The table below lists volume per atom and minimum direct gap for 9 crystals that contain boron. These are calculated values, obtained with GFN1-xTB using tblite. The mean atomic mass is listed for reference. It is fixed by the formula rather than computed.

```
crystal           volume per atom (Å³)  minimum direct gap (eV)  mean atomic mass (u)
AlB3As4 (P-43m)                   15.1                    0.258                    45
AlB3N4 (Pm)                        8.0                    0.854                    14
BN (P-6m2)                         9.2                    3.972                    12
B6SbN5 (P-62m)                    10.2                    0.273                    21
B3AsN2 (Imm2)                      8.2                    3.371                    23
GaB3P2N2 (P-6m2)                  13.5                    0.294                    24
BAs (P-6m2)                       17.3                    0.485                    43
BP (P-6m2)                        15.9                    0.733                    21
AlB7N8 (P-6m2)                    10.3                    2.317                    13
```

The largest minimum direct gap in the table belongs to BN (3.972 eV), and the smallest to AlB3As4 (0.258 eV). Crystals with a higher mean atomic mass tend to have a smaller minimum direct gap, though this is a tendency rather than a strict rule. B3AsN2 and AlB3N4 are a case where the trend breaks. Although B3AsN2 has the higher mean atomic mass, at 23 u versus 14 u, its minimum direct gap is larger, at 3.371 eV versus 0.854 eV. Averaged over the 6 entries that contain nitrogen, the minimum direct gap is 1.847 eV, compared with 0.492 eV for the remaining ones.